Here are effective electron mass, effective hole mass and band gap for 14 crystals that contain zirconium. The calculations used r2SCAN and were carried out in VASP 6.6.1. The mean atomic mass is derived from the formula, not from the calculations.

```
crystal     structure  electron mass (mₑ)  hole mass (mₑ)  mean atomic mass (u)  band gap (eV)
Zr2HfTiO8         I-4                 2.7            1.67                    45            3.9
CaZrAl2O6         R32                 1.4            1.01                    28            4.2
ZrHf6SnO16       Amm2                 1.1            1.49                    64            4.6
Li2ZrN2         P-3m1                 0.8            0.52                    27            2.1
ZrHfSnO6         P3m1                 0.8            0.96                    54            3.3
ZrHf2SnSe8      I-42m                 0.6            0.49                   100            0.8
ZrSi2GeO8          Cm                 0.6            2.55                    29            4.4
ZrGeO4          I-4m2                 0.6            4.67                    38            3.6
ZrSi2SnSO7         Cm                 0.6            1.37                    34            2.3
Zr2SO3         Pmn2_1                 0.5            1.26                    44            1.5
ZrPt2SnS8        C2/m                 0.4            0.85                    71            0.7
ZrSi7C8          P3m1                 0.4            0.34                    24            0.9
ZrGeSn2O8        Cmm2                 0.3            1.64                    44            2.6
ZrSn2PbO6       Fm-3m                 0.3            0.51                    63            2.2
```

The effective hole mass ranges from 0.34 mₑ for ZrSi7C8 to 4.67 mₑ for ZrGeO4. Crystals with a larger effective hole mass mostly have a larger band gap as well. Compare ZrGeO4 with ZrHf6SnO16. The effective hole mass of ZrGeO4, 4.67 mₑ, is larger than the 1.49 mₑ of ZrHf6SnO16. The band gap of ZrGeO4, 3.6 eV, is smaller than the 4.6 eV of ZrHf6SnO16. This goes against the tendency. The 3 crystals that contain germanium have a mean effective hole mass of 2.95 mₑ. The others have a mean of 0.95 mₑ.